### Results for films with (11-20) faces: minimum direct gap, ionisation energy and electron affinity

The table below lists minimum direct gap, ionisation energy and electron affinity for 14 films with (11-20) faces. All values were calculated with PBE in VASP 6.6.1. Geometry relaxation was done with a different method, PBEsol, before these calculations.

```
crystal             crystal structure                    film  minimum direct gap (eV)  ionisation energy (eV)  electron affinity (eV)
Zn2Cd3Se2S3(11-20)                R3m                   8.1 Å                    1.798                   5.869                     4.1
ScZnAlO4(11-20)                   R3m                   4.9 Å                    2.485                   5.830                     3.4
Mg2ZnCdO4(11-20)                 P3m1                   6.6 Å                    1.789                   5.710                     3.9
Be3CdSeS3(11-20)                  R3m                   9.0 Å                    2.075                   5.356                     3.6
B2PN(11-20)                      P3m1                   5.8 Å                    1.084                   5.270                     4.4
Cd2AsCl(11-20)                    R3m                   8.8 Å                    0.898                   5.170                     4.3
GaCuSeS(11-20)                   P3m1                   7.7 Å                    0.730                   5.112                     4.4
AlGaInAs3(11-20)                 P3m1                   6.2 Å                    0.609                   5.076                     4.7
TlBiS2(11-20)                    R-3m                   4.1 Å                    2.067                   4.935                     3.0
InBAsP(11-20)                    P3m1                   7.4 Å                    1.096                   4.841                     4.1
CdPbTeSe(11-20)                   R3m                   8.5 Å                    1.356                   4.757                     3.9
Al2CS(11-20)                     P3m1                   8.6 Å                    1.374                   4.696                     3.3
Ge3Sn(11-20)                     P3m1         8.3 Å, H-capped                    1.242                   4.622                     3.5
ScAl2B3N6(11-20)                    –  8 Å, Sc at the surface                    1.804                   3.156                     1.4
```

In most cases, a larger electron affinity goes with a smaller minimum direct gap. Zn2Cd3Se2S3(11-20) and Ge3Sn(11-20) do not fit. With 4.1 eV against 3.5 eV, Zn2Cd3Se2S3(11-20) has the larger electron affinity. Its minimum direct gap, 1.798 eV, is nonetheless larger than that of Ge3Sn(11-20), 1.242 eV.